The defect formation energy and maximum shift of a host atom of point defects in crystals that contain lutetium

For this exercise, the defect formation energy and maximum shift of a host atom of 12 point defects in crystals that contain lutetium were calculated with SevenNet-l3i5, using SevenNet 0.13.0, and collected in the table below.

| crystal | crystal structure | defect | defect formation energy (eV) | max. shift of a host atom (Å) |
|---|---|---|---|---|
| LuGaO3 | C2/m | Ga interstitial, cell of 31 atoms | 2.849 | 1.283 |
| LuScSi2O7 | C2 | Lu interstitial, cell of 34 atoms | 3.698 | 0.855 |
| LuAl3O6 | R3 | Al vacancy (site 2 of 3), cell of 39 atoms | 11.018 | 0.310 |
| LuPO4 | I4_1/amd | P-on-Lu antisite, cell of 36 atoms | 9.445 | 0.305 |
| La2LuYO6 | Pm | O vacancy (next to 1 La, 2 Lu and 1 Y), cell of 29 atoms | 6.582 | 0.289 |
| LuScBiSb | R3m | Bi vacancy, cell of 27 atoms | 2.361 | 0.266 |
| LuYAl2O6 | Imm2 | Lu-on-Al antisite, cell of 40 atoms | 0.698 | 0.224 |
| Ba2LuCu3O6 | P4/mmm | O vacancy (5-fold site), cell of 47 atoms | 3.937 | 0.162 |
| LuIr | CsCl type | Lu vacancy, cell of 31 atoms | 1.897 | 0.144 |
| LuMg6Sc | P-6m2 | Mg vacancy (site 2 of 2), cell of 23 atoms | 1.111 | 0.134 |
| LaLuY2O6 | P3m1 | La-on-Y antisite (4-fold site), cell of 30 atoms | 0.347 | 0.086 |
| LuS | rock salt | Lu vacancy, cell of 31 atoms | 0.636 | 0.027 |

Reading down the column, we found the highest defect formation energy for the Al vacancy in LuAl3O6 (11.018 eV) and the lowest defect formation energy for the La-on-Y antisite in LaLuY2O6 (0.347 eV). Crystals with a larger maximum shift of a host atom mostly had a higher defect formation energy as well, though the tendency was not strict.

Comparing the Ga interstitial in LuGaO3 with the P-on-Lu antisite in LuPO4 gave a counterexample. The maximum shift of a host atom of the Ga interstitial in LuGaO3, 1.283 Å, was larger than that of the P-on-Lu antisite in LuPO4, 0.305 Å, whereas its defect formation energy, 2.849 eV, was lower than the 9.445 eV found for the P-on-Lu antisite in LuPO4. Likewise, the Lu interstitial in LuScSi2O7 did not follow the pattern. Its maximum shift of a host atom was 0.855 Å, larger than the 0.289 Å of the O vacancy in La2LuYO6, while its defect formation energy was 3.698 eV and thus lower than the 6.582 eV found for the O vacancy in La2LuYO6. We split the table into the 8 crystals that contain oxygen and the others. The mean defect formation energy was 4.822 eV for the first group and 1.501 eV for the second. The defects carried no charge. Their energies assumed that atoms were exchanged with the pure elements.